We calculate the layer spacing, minimum direct gap and mean nearest-neighbour distance of 10 sheets that contain selenium. We use optB88-vdW and run the calculations in CP2K. The table below shows the results.

| crystal | form | layer spacing (Å) | minimum direct gap (eV) | mean nearest-neighbour distance (Å) |
|---|---|---|---|---|
| Ge2SeS | 3 layers | 5.517 | 1.3 | 2.519 |
| W2SeS3 | 3 layers | 6.347 | 1.0 | 2.443 |
| PtSeS | 3 layers | 5.305 | 1.0 | 2.473 |
| HfSeS | 2 layers | 6.051 | 0.8 | 2.588 |
| PtSe2 | 3 layers | 5.342 | 0.7 | 2.548 |
| ZrHfSe2S2 | 2 layers | 6.058 | 0.7 | 2.598 |
| HfPtSe2S2 | 2 layers | 5.996 | 0.6 | 2.496 |
| BiSbTeSe2 | 3 layers | 9.897 | 0.5 | 2.968 |
| BiSbTe2Se | 3 layers | 10.301 | 0.4 | 3.076 |
| Sb2Se3 | parallel, Se over a deeper Se | 9.668 | 0.4 | 2.884 |

As a rule, a larger minimum direct gap comes with a smaller mean nearest-neighbour distance. The rule is a tendency, not a law. An exception is HfSeS against HfPtSe2S2: HfSeS has the larger minimum direct gap of the two (0.8 eV against 0.6 eV), yet its mean nearest-neighbour distance of 2.588 Å is larger than that of HfPtSe2S2 (2.496 Å). The mean minimum direct gap is 0.4 eV for the 3 crystals that contain antimony and 0.9 eV for all others.